Below are 10 crystals that contain titanium with their transverse speed of sound, Young's modulus and bulk modulus. All values were calculated with PET-MAD-S 1.6 using UPET.

```
crystal,structure,transverse speed of sound (km/s),Young's modulus (GPa),bulk modulus (GPa)
TiTa2Nb3N6,P3m1,4.66,511,262
Ti3Mo5N8,Pmm2,4.72,416,243
HfTiCN,Cm,4.21,406,229
TiO2,rutile,5.27,299,216
Hf2TiNbN4,Imma,3.28,293,235
TiNbCN,P-6m2,4.05,240,198
TiNbSi4,P2_1/m,4.39,230,142
Zr2HfTiSi4,P2_1,3.76,222,134
ZrTi2SnS8,C2/m,2.88,73,48
Ti4GeC3,P-43m,2.21,57,135
```

TiTa2Nb3N6 has the highest bulk modulus (262 GPa), while ZrTi2SnS8 has the lowest bulk modulus (48 GPa). Where the bulk modulus is higher, the Young's modulus is mostly higher too. Hf2TiNbN4 and HfTiCN run against this: Hf2TiNbN4 has the higher bulk modulus (235 GPa against 229 GPa), yet its Young's modulus is lower, 293 GPa against 406 GPa. Of the entries, 5 contain nitrogen. Their mean bulk modulus is 233 GPa, compared with 135 GPa for the others.

Whether each of these crystals can actually be made is not settled by such calculations. Some are known only on paper.